**Mean nearest-neighbour distance and density of crystals that contain silicon, computed values**

The mean nearest-neighbour distance and density of the 8 crystals that contain silicon in the following table are calculated values, obtained with WC as implemented in SIESTA. The mean atomic mass is fixed by the formula of each crystal and is therefore not a calculated quantity.

| crystal | structure | mean atomic mass (u) | mean nearest-neighbour distance (Å) | density (g/cm³) |
|---|---|---|---|---|
| HfSiC2 | P6_3mc | 58 | 1.96 | 7.271 |
| Ni3PtSi4 | Cmc2_1 | 60 | 2.31 | 7.852 |
| Ni4Si3Ge | Pmm2 | 49 | 2.34 | 6.890 |
| Zr6AlSiC4 | P-6m2 | 54 | 2.39 | 5.869 |
| SiGePb4C2 | Pm | 119 | 2.43 | 7.881 |
| PdPtSi | I-4m2 | 110 | 2.47 | 11.847 |
| TiPtSi2 | P2_1/m | 75 | 2.48 | 8.002 |
| Ti4Si7Ge | C2 | 38 | 2.53 | 4.506 |

Within this set, knowing the density of a crystal says little about its mean nearest-neighbour distance. The mean nearest-neighbour distance is largest for Ti4Si7Ge, at 2.53 Å, and smallest for HfSiC2, at 1.96 Å.